Here we list electron affinity, mean nearest-neighbour distance and band gap for 14 films that contain lanthanum. The calculations used PBEsol and were run in VASP 6.6.1.

| crystal | crystal structure | film | electron affinity (eV) | mean nearest-neighbour distance (Å) | band gap (eV) |
|---|---|---|---|---|---|
| La2ZnNiO6(11-20) | R-3 | 5.5 Å | 5.75 | 1.955 | 0.29 |
| LaAlTe3(100) | I-4m2 | 8.8 Å | 5.14 | 2.740 | 0.46 |
| LaTaSi2O8(100) | I-4m2 | 10.3 Å | 3.98 | 1.732 | 3.03 |
| LaAsTe(010) | Pnma | 8.3 Å | 3.54 | 2.791 | 0.47 |
| LaZnSbO(100) | – | 8 Å, Sb at the surface | 2.49 | 2.444 | 0.51 |
| LaSi(010) | Pnma | 4.0 Å | 2.42 | 2.675 | 0.24 |
| LaYS3(11-20) | P3m1 | 6.7 Å | 2.38 | 2.647 | 1.99 |
| LaAlO3(11-20) | R-3c | 5.4 Å | 2.19 | 1.941 | 3.69 |
| LiLa2TaO6(010) | P2_1/c | 8.6 Å | 2.07 | 2.019 | 3.42 |
| LaScO3(100) | Pnma | 5.8 Å | 2.01 | 2.072 | 3.36 |
| La2SO2(11-20) | P-3m1 | 6.0 Å | 1.77 | 2.417 | 2.27 |
| La2YCu3O6(110) | C2/m | 10.8 Å | 1.59 | 1.909 | 2.28 |
| LaYO3(11-20) | P-3m1 | 7.6 Å | 1.35 | 2.214 | 2.78 |
| La2SO6(001) | C2/c | 15.9 Å | 0.96 | 1.855 | 3.94 |

The table shows a trend. Where the mean nearest-neighbour distance is larger, the band gap is mostly smaller. One exception is LaYS3(11-20). It has a larger mean nearest-neighbour distance than La2ZnNiO6(11-20) (2.647 Å against 1.955 Å), but its band gap is larger (1.99 eV against 0.29 eV).

The 10 crystals that contain oxygen have a mean band gap of 2.56 eV. The others have a mean of 0.79 eV. A similar mean nearest-neighbour distance does not mean a similar band gap. La2ZnNiO6(11-20) and LaAlO3(11-20) have 1.955 Å and 1.941 Å, but 0.29 eV and 3.69 eV.